Calculated outward shift of the neighbours, maximum shift of a host atom and gap between filled and empty levels of point defects in crystals that contain oxygen

For 13 point defects in crystals that contain oxygen I ran LDA calculations in Quantum ESPRESSO 7.5. The table shows the resulting outward shift of the neighbours, maximum shift of a host atom and gap between filled and empty levels.

| crystal | crystal structure | defect | mean outward shift of neighbours (Å) | max. shift of a host atom (Å) | gap between filled and empty levels (eV) |
|---|---|---|---|---|---|
| CaMg3O8 | R-3 | Ca-on-Mg antisite, cell of 24 atoms | 0.2 | 0.45 | 3.13 |
| MgGa2O4 | spinel | Ga-on-Mg antisite, cell of 28 atoms | 0.0 | 0.04 | 0.00 |
| GeO2 | P4_2/mnm | O vacancy, cell of 23 atoms | -0.1 | 0.11 | 1.42 |
| Mg2ZnO3 | P-3m1 | Mg-on-Zn antisite, +1.2% biaxial strain in the (0001) plane, cell of 24 atoms | 0.0 | 0.02 | 3.48 |
| NbBO4 | I4_1/amd | O vacancy, cell of 35 atoms | 0.1 | 0.15 | 0.40 |
| NaLiNb2O6 | R3 | Nb vacancy (site 1 of 2), cell of 39 atoms | 0.2 | 0.88 | 0.05 |
| TiSiO4 | Cmmm | O vacancy (next to 2 Si and 1 Ti), cell of 23 atoms | 0.3 | 0.32 | 0.37 |
| Hf3TiO8 | I-42m | O vacancy (3-fold site), cell of 23 atoms | 0.0 | 0.16 | 0.53 |
| HfO2 | P4_2/nmc | Hf vacancy, cell of 23 atoms | 0.1 | 0.21 | 0.00 |
| Si3GeO8 | C2 | Ge-on-Si antisite (site 1 of 2), cell of 24 atoms | 0.1 | 0.15 | 4.48 |
| Na4SiGeO6 | Cm | Na vacancy (site 2 of 4), cell of 23 atoms | 0.2 | 0.25 | 0.00 |
| Sr2TiMnO6 | I4/m | Mn-on-Ti antisite, cell of 40 atoms | 0.0 | 0.17 | 0.16 |
| La2AlGaO6 | C2/m | Al-on-Ga antisite, cell of 40 atoms | 0.0 | 0.06 | 3.84 |

The maximum shift of a host atom ranges from 0.02 Å for the Mg-on-Zn antisite in Mg2ZnO3 up to 0.88 Å for the Nb vacancy in NaLiNb2O6. As a rough trend, the entries with a larger maximum shift of a host atom also have a larger outward shift of the neighbours. I'd point to the O vacancy in GeO2 and the Mg-on-Zn antisite in Mg2ZnO3 as one exception. The maximum shift of a host atom is 0.11 Å for the O vacancy in GeO2 and 0.02 Å for the Mg-on-Zn antisite in Mg2ZnO3, while the outward shift of the neighbours is -0.1 Å for the O vacancy in GeO2 and 0.0 Å for the Mg-on-Zn antisite in Mg2ZnO3, so the outward shift of the neighbours of the O vacancy in GeO2 is smaller despite its larger maximum shift of a host atom.